# Films with (110) faces: electron affinity, band gap and ionisation energy

For 7 films with (110) faces, the electron affinity, band gap and ionisation energy were calculated with PBE, using SIESTA 5.4.2, and are listed in the table. Structural relaxation was done beforehand, with LDA.

| crystal | crystal structure | film | electron affinity (eV) | band gap (eV) | ionisation energy (eV) |
|---|---|---|---|---|---|
| Sb4Te5Se(110) | C2/m | 14.2 Å | 4.4 | 0.20 | 4.619 |
| SiO2(110) | I-4 | 6.2 Å | 4.3 | 3.62 | 7.965 |
| ZnTe(110) | zinc blende | 6.4 Å | 3.4 | 1.67 | 5.041 |
| ScInN2(110) | P4/mmm | 9.0 Å | 3.4 | 0.26 | 3.627 |
| SiC(110) | zinc blende | 7.7 Å, H-capped | 3.1 | 2.06 | 5.155 |
| LuYN2(110) | P4/mmm | 4.7 Å | 2.1 | 0.36 | 2.439 |
| Cs2NaScF6(110) | Fm-3m | 9.1 Å | 1.1 | 6.29 | 7.412 |

On the whole, the band gap and the ionisation energy rise together: a larger band gap mostly goes with a higher ionisation energy. Compare LuYN2(110) with Sb4Te5Se(110): the band gap is 0.36 eV for LuYN2(110) and 0.20 eV for Sb4Te5Se(110), so LuYN2(110) has the larger band gap. Its ionisation energy, however, is lower, 2.439 eV against 4.619 eV. Of all entries, Sb4Te5Se(110) shows the smallest band gap, 0.20 eV, while Cs2NaScF6(110) shows the largest, 6.29 eV.